# Crystals that contain tantalum, mean nearest-neighbour distance, density and formation energy

For 6 crystals that contain tantalum I calculated the mean nearest-neighbour distance, density and formation energy with r2SCAN, running the calculations in VASP 6.6.1. The table lists the results. Unlike the other columns, the mean atomic mass needs no calculation beyond the formula.

\begin{tabular}{lrrrrr}
\hline
crystal & structure & mean atomic mass (u) & mean nearest-neighbour distance (Å) & density (g/cm³) & formation energy (eV/atom) \\
\hline
Ca2ScTaO6 & Fm-3m & 40.2 & 2.1475 & 5.17 & -3.39 \\
K2TaNbO6 & P4mm & 44.8 & 2.1130 & 5.79 & -2.89 \\
ScTaO4 & C2/m & 48.3 & 1.9392 & 5.83 & -3.48 \\
Ti2TaSiC2 & P3m1 & 54.8 & 2.2302 & 7.40 & -0.88 \\
Ti3Ta2Ru5 & P2/m & 101.1 & 2.6755 & 11.21 & -0.66 \\
Ta3Nb2 & I4/mmm & 145.7 & 2.8584 & 13.41 & 0.00 \\
\hline
\end{tabular}

I find the largest mean nearest-neighbour distance for Ta3Nb2 (2.8584 Å) and the smallest mean nearest-neighbour distance for ScTaO4 (1.9392 Å). I see a tendency for crystals with a larger mean nearest-neighbour distance to have a higher formation energy too, with some exceptions. Ca2ScTaO6 has a larger mean nearest-neighbour distance than K2TaNbO6 (2.1475 Å against 2.1130 Å), yet its formation energy is lower (-3.39 eV/atom against -2.89 eV/atom).

Some of the crystals in this data set exist only on paper, and calculations like these do not show which of them can be made.